**Calculated values for nitrogen-doped crystals that contain carbon: change in volume per atom, distance to the site's neighbours and maximum gap near the Fermi level**

Here we turn to 10 nitrogen-doped crystals that contain carbon. Their change in volume per atom, distance to the site's neighbours and maximum gap near the Fermi level, as listed in the table, come from calculations with PBEsol performed in VASP 6.6.1.

```
crystal  crystal structure                                                                defect  change in volume (%)  mean distance to neighbours (Å)  max. gap near the Fermi level (eV)
MgCO3                 R-3c                                             N-doped, cell of 30 atoms                 0.923                           1.3116                               3.271
C                 I4_1/amd      N-doped, −1% biaxial strain in the (001) plane, cell of 32 atoms                 0.415                           1.5737                               3.398
SiC5                  P3m1  N-doped, +0.75% biaxial strain in the (0001) plane, cell of 54 atoms                -0.098                           1.7825                               0.678
SiC3                   R3m  N-doped, −0.75% biaxial strain in the (0001) plane, cell of 28 atoms                -0.541                           1.8602                               0.364
Be2C          antifluorite                                             N-doped, cell of 24 atoms                -0.010                           1.9133                               0.349
TiSiC2              P6_3mc                                             N-doped, cell of 32 atoms                -0.542                           1.9244                               0.873
Si5SnC6               P31m                                             N-doped, cell of 36 atoms                -0.246                           1.9475                               2.384
Si3SnC4                R3m    N-doped, −0.5% biaxial strain in the (111) plane, cell of 32 atoms                -0.213                           1.9790                               1.414
Al4C3                 R-3m   N-doped, +1.5% biaxial strain in the (0001) plane, cell of 28 atoms                -1.026                           2.0515                               1.393
NbInC2              P6_3mc                                             N-doped, cell of 32 atoms                -0.551                           2.1493                               0.475
```

No crystal in the table exceeds N-doped MgCO3 in change in volume per atom (0.923 %), and none falls below N-doped Al4C3 (-1.026 %). Broadly speaking, distance to the site's neighbours and change in volume per atom move in opposite directions: the crystals whose distance to the site's neighbours is larger mostly show a smaller change in volume per atom. A comparison of N-doped Si3SnC4 with N-doped SiC3 runs the other way. With 1.9790 Å against 1.8602 Å, the distance to the site's neighbours of N-doped Si3SnC4 is larger, while its change in volume per atom, -0.213 % against -0.541 %, is larger.